The density and mean nearest-neighbour distance in the following table were computed in UPET with PET-OMat-S+D3(BJ), for 10 crystals of space group I-4m2 that contain arsenic. Unlike the other columns, the mean atomic mass was not calculated but taken from the formula.

```
crystal     density (g/cm³)  mean nearest-neighbour distance (Å)  mean atomic mass (u)
Al3SbAs2               3.94                               2.5036                    59
Al3In2As5              4.57                               2.4990                    69
Al2InAs2N              4.84                               2.2518                    55
AlGa2SbAs2             4.90                               2.5028                    73
AlGa2As2N              4.94                               2.2485                    55
AlIn4As5               5.24                               2.5929                    86
Ga3SbAs2               5.35                               2.5082                    80
Ga3Sb2As               5.45                               2.5728                    88
Ga3As2N                5.57                               2.2493                    62
In2CuAsTe2             5.87                               2.6071                   104
```

There is a general tendency for the mean nearest-neighbour distance and the mean atomic mass to rise together, though not in every case. Al3SbAs2 and Al3In2As5 go against this. The mean nearest-neighbour distance of Al3SbAs2 is larger (2.5036 Å against 2.4990 Å), but its mean atomic mass is lower than that of Al3In2As5 (59 u against 69 u). The mean nearest-neighbour distance is almost the same for Al3SbAs2 and Ga3SbAs2, 2.5036 Å and 2.5082 Å, while the mean atomic mass differs clearly, 59 u against 80 u.